The numbers in this table are calculated, not measured: minimum direct gaps for 12 crystals that contain selenium, from PBE+D3(BJ) runs in Quantum ESPRESSO. Mean atomic mass is worked out from the formula, not computed in the runs.

| crystal | structure | mean atomic mass (u) | minimum direct gap (eV) |
|---|---|---|---|
| P2Se3 | P2_1/c | 59.8 | 1.567 |
| Zn5Se3S2 | I-4m2 | 62.8 | 1.562 |
| Al4TeSe2S | P3m1 | 53.2 | 1.332 |
| Sn4SeS7 | P3m1 | 64.9 | 1.325 |
| Al8Te2Se3S3 | P3m1 | 50.3 | 1.185 |
| Sb4Se3S3 | Pmn2_1 | 82.0 | 0.942 |
| Ga8Se7S | P3m1 | 71.4 | 0.780 |
| SrSe2 | I4/mmm | 81.9 | 0.696 |
| BiAsTeSe2 | R3m | 113.9 | 0.404 |
| CaSe2 | I4/mmm | 66.0 | 0.399 |
| Ga3InTe2Se2 | P3m1 | 92.1 | 0.295 |
| Bi2Se3 | R-3m | 131.0 | 0.153 |

Roughly speaking, minimum direct gap runs against mean atomic mass: a higher mean atomic mass mostly goes with a smaller minimum direct gap. Compare Zn5Se3S2 with Al8Te2Se3S3: mean atomic mass is 62.8 u and 50.3 u, minimum direct gap is 1.562 eV and 1.185 eV. So Zn5Se3S2 has the higher mean atomic mass but the larger minimum direct gap.